# Table of calculated bulk modulus, density, volume per atom and elastic constant C11: crystals that contain selenium

The following table gives the bulk modulus, density, volume per atom and elastic constant C11 of 8 crystals that contain selenium, as calculated in GPAW 26.7.0 with PBEsol+D3(BJ).

```
crystal             bulk modulus (GPa)  density (g/cm³)  volume per atom (Å³)  C11 (GPa)
MgZnSe2 (P-6m2)                   62.1             4.60                22.345         89
Zn4SeS3 (P-43m)                   80.9             4.67                19.413        107
BeCdSeS (P3m1)                    67.8             4.87                19.813         91
Cd2SeS (P-4m2)                    62.2             5.47                25.486         89
ZnSe (zinc blende)                70.8             5.53                21.692         94
ZnCd3Se4 (P-43m)                  60.9             5.81                25.663         74
GaInSe2 (P4/mmm)                  70.3             6.60                21.547         98
Hg2SeS (P-4m2)                    60.8             8.03                26.487         85
```

The elastic constant C11 ranges from 74 GPa for ZnCd3Se4 to 107 GPa for Zn4SeS3. In most cases, a higher bulk modulus goes together with a higher elastic constant C11. Comparing ZnSe with GaInSe2 shows an exception. The bulk modulus of ZnSe is higher (70.8 GPa against 70.3 GPa), while its elastic constant C11 is lower (94 GPa against 98 GPa). The 3 crystals that contain cadmium have a mean elastic constant C11 of 85 GPa. For the others, the mean is 95 GPa.